The table lists 19 crystals that contain tantalum with their formation energy, mean nearest-neighbour distance and density. We calculate all values with PBEsol in ABINIT.

| crystal | formation energy (eV/atom) | mean nearest-neighbour distance (Å) | density (g/cm³) |
|---|---|---|---|
| TaNbIr6 (Fm-3m) | −0.6573 | 2.747 | 20.215 |
| TaN (P-62m) | −1.3916 | 2.074 | 14.462 |
| TaW (Fd-3m) | −0.0733 | 2.777 | 18.369 |
| Ta3Al5 (P4/mmm) | −0.2282 | 2.785 | 8.779 |
| ZrTaAlC (P6_3mc) | −0.6691 | 2.371 | 8.401 |
| Ta3Ru (Fm-3m) | −0.2129 | 2.768 | 16.367 |
| TaNbAl6 (Cmmm) | −0.3785 | 2.704 | 5.795 |
| TaAs (WC type) | −0.6057 | 2.604 | 12.480 |
| TaP (WC type) | −1.0264 | 2.518 | 11.377 |
| TaNbMo2C2 (P3m1) | −0.4031 | 2.129 | 10.450 |
| Ta3SiGe4 (P-43m) | 0.9188 | 2.445 | 7.530 |
| TaNb2 (cubic Laves) | 0.1241 | 2.833 | 11.205 |
| TaN (NiAs type) | −1.1657 | 2.195 | 15.527 |
| TaNbAl6 (P4/mmm) | −0.3785 | 2.705 | 5.795 |
| TaMoSi (P-62m) | −0.5834 | 2.546 | 11.224 |
| TaS2 (Pnnm) | −0.9626 | 2.416 | 7.138 |
| TaNbO5 (P2/m) | −2.7273 | 1.851 | 4.841 |
| TaAlMoC (P6_3mc) | −0.3974 | 2.282 | 9.642 |
| Ta2PbO6 (P-31m) | −2.5808 | 2.047 | 8.554 |

Crystals with a larger mean nearest-neighbour distance mostly have a higher formation energy as well. An exception is TaNbIr6 against Ta3SiGe4. Its mean nearest-neighbour distance is larger (2.747 Å against 2.445 Å), yet its formation energy is lower (−0.6573 eV/atom against 0.9188 eV/atom). Compare Ta3SiGe4 with TaS2. The mean nearest-neighbour distance is almost equal (2.445 Å and 2.416 Å). The formation energy is not (0.9188 eV/atom and −0.9626 eV/atom).